This covers 13 crystals of space group Cm that contain arsenic. The bulk modulus, shear modulus and mean nearest-neighbour distance in the table were all obtained from PET-MAD-S 1.6 calculations in UPET.

| crystal | bulk modulus (GPa) | shear modulus (GPa) | mean nearest-neighbour distance (Å) |
|---|---|---|---|
| TaNb3As4P4 | 123.71 | 81 | 2.52 |
| Ga5AsP3N | 87.44 | 56 | 2.21 |
| In4B2As3P3 | 77.02 | 41 | 2.22 |
| Ga7AsP6 | 75.63 | 48 | 2.36 |
| Al5GaAs3P3 | 72.62 | 43 | 2.39 |
| Al7Ga2As6P3 | 70.52 | 42 | 2.41 |
| Al6SbAsP4 | 70.27 | 42 | 2.40 |
| Al6As5P | 69.61 | 41 | 2.43 |
| Ga5SbAs2P2 | 64.79 | 42 | 2.41 |
| Al5Ga3Sb4As4 | 58.23 | 32 | 2.52 |
| Al3GaSb3As | 53.86 | 30 | 2.57 |
| In5Sb2As3 | 49.94 | 23 | 2.68 |
| AlGaIn3Sb4As | 47.48 | 24 | 2.65 |

At the top end for mean nearest-neighbour distance is In5Sb2As3 with 2.68 Å. At the bottom is Ga5AsP3N with 2.21 Å. As a rule, a higher bulk modulus goes along with a smaller mean nearest-neighbour distance in this table, though it doesn't hold for every pair. It doesn't hold for TaNb3As4P4 and Al6SbAsP4. With 123.71 GPa against 70.27 GPa, TaNb3As4P4 has the higher bulk modulus of the two, yet its mean nearest-neighbour distance (2.52 Å) is larger than that of Al6SbAsP4 (2.40 Å).